### Band gap, density and volume per atom of crystals that contain oxygen

Table of band gap, density and volume per atom, calculated with PBE+D3 in CP2K 2026.2, covering 18 crystals that contain oxygen. Mean atomic mass comes straight from the formula, not from the calculations.

| crystal | mean atomic mass (u) | band gap (eV) | density (g/cm³) | volume per atom (Å³) |
|---|---|---|---|---|
| SrCuPbO3 (Imm2) | 68 | 0.0 | 7.38 | 15.23 |
| Sr2CuI2O2 (I4/mmm) | 75 | 0.0 | 5.28 | 23.57 |
| ZnCd2SnO4 (P4mm) | 59 | 0.0 | 6.39 | 15.36 |
| Ba2Tl2CuO6 (Cmce) | 77 | 0.0 | 7.66 | 16.61 |
| AgBiO3 (R-3) | 73 | 0.0 | 8.02 | 15.10 |
| Zn3GeO4 (Cm) | 42 | 0.0 | 5.27 | 13.11 |
| GaInO2 (R3m) | 54 | 0.2 | 5.80 | 15.49 |
| Cu2O (Pn-3m) | 48 | 0.4 | 5.98 | 13.24 |
| AgBiO2 (Pmc2_1) | 87 | 0.6 | 8.92 | 16.23 |
| Ba2In2O5 (Ima2) | 65 | 0.8 | 6.07 | 17.75 |
| In2O3 (R-3c) | 56 | 0.9 | 6.95 | 13.26 |
| In2GeSnO6 (R3) | 52 | 1.3 | 6.45 | 13.30 |
| GeO2 (I4_1/amd) | 35 | 1.9 | 5.32 | 10.89 |
| GeSnO4 (C2) | 43 | 2.3 | 3.80 | 18.58 |
| GeO2 (P6_222) | 35 | 2.9 | 3.47 | 16.67 |
| LaAlO3 (I4/mcm) | 43 | 3.4 | 6.46 | 11.00 |
| SiGeO4 (Pc) | 27 | 4.5 | 3.15 | 14.48 |
| SiO2 (Fddd) | 20 | 6.8 | 2.41 | 13.81 |

There is a general tendency here for a higher mean atomic mass to go with a smaller band gap. Against the trend, Ba2In2O5 has a band gap of 0.8 eV, larger than the 0.0 eV of Zn3GeO4, even though its mean atomic mass of 65 u is higher than the 42 u of Zn3GeO4.

AgBiO2 and ZnCd2SnO4 also go against the trend. AgBiO2 has the higher mean atomic mass (87 u against 59 u), yet its band gap is larger (0.6 eV against 0.0 eV). The 4 crystals that contain copper have a mean band gap of 0.1 eV, the others one of 1.8 eV.